Minimum optical phonon frequency, Debye temperature and longitudinal speed of sound across crystals that contain ruthenium

This table gathers the minimum optical phonon frequency, Debye temperature and longitudinal speed of sound of 21 crystals that contain ruthenium, all computed at the PET-OMat-S level with UPET 0.3.1.

```
crystal               min. optical phonon at Γ (cm⁻¹)  elastic Debye temperature (K)  longitudinal speed of sound (km/s)
NbCo2Ru (Pmm2)                                  101.4                          465.9                                6.07
NiRhRu (I4mm)                                   164.7                          481.3                                6.08
Cu3Ru (Pmmm)                                     87.1                          340.3                                4.95
NiIrRu2 (P-6m2)                                 122.5                          423.4                                5.64
TaCoAgRu (Pmmm)                                  90.3                          387.2                                5.17
NbRu (P4/mmm)                                   142.2                          294.9                                5.39
Ru5Mo3 (Pmm2)                                    88.6                          430.5                                6.06
Sc2Co3Ru3C2 (P-4m2)                             107.5                          536.3                                6.72
Ta2NiRuSi2 (R-3m)                               117.1                          300.8                                4.86
SrRuNO2 (P4/mmm)                                -33.2                          509.3                                6.60
Ni3Pd2PtRu2 (Pmm2)                               98.1                          366.6                                5.09
Al4NiPt2Ru (Cmmm)                                74.2                          355.4                                5.18
ScNi2RuO6 (R3)                                  162.8                          555.0                                7.03
MnNi4Pt2Ru (Pmm2)                                92.5                          366.4                                4.79
RuWN (P4/nmm)                                    88.3                          460.0                                6.00
Hf3RuN4 (R-3m)                                   84.4                          507.6                                6.01
Cr3Ru3P2 (Pm)                                   102.3                          445.1                                6.24
ScTaRu2Si2 (Pmn2_1)                              91.5                          415.3                                5.92
Al2Ru (antifluorite)                            252.7                          342.2                                5.84
IrRuW2O8 (Cmm2)                                 152.8                          466.2                                6.18
CoRu (Cm)                                       114.3                          503.3                                5.87
```

Among these crystals, ScNi2RuO6 has the highest longitudinal speed of sound, at 7.03 km/s, and MnNi4Pt2Ru the lowest, at 4.79 km/s. Read row by row, the table suggests that the Debye temperature mostly follows the longitudinal speed of sound upward. The tendency does not hold everywhere. For NbRu, the longitudinal speed of sound is 5.39 km/s, above the 4.79 km/s of MnNi4Pt2Ru, but the Debye temperature of NbRu, 294.9 K, is lower than that of MnNi4Pt2Ru, 366.4 K. One more counterexample is found in Cr3Ru3P2 and Hf3RuN4. Even though Cr3Ru3P2 has the higher longitudinal speed of sound of the two (6.24 km/s versus 6.01 km/s), the Debye temperature of Cr3Ru3P2 is lower, at 445.1 K compared with 507.6 K. A close match in longitudinal speed of sound does not guarantee a close match in Debye temperature. Al2Ru and CoRu lie at 5.84 km/s and 5.87 km/s in the one, yet at 342.2 K and 503.3 K in the other. Those 3 crystals that contain oxygen average 6.60 km/s in longitudinal speed of sound, while the remaining ones average 5.66 km/s.

The phonon frequencies in the table follow the usual convention, in which an imaginary frequency is written as a negative number. Any such value signals that the structure cannot remain stable in this form.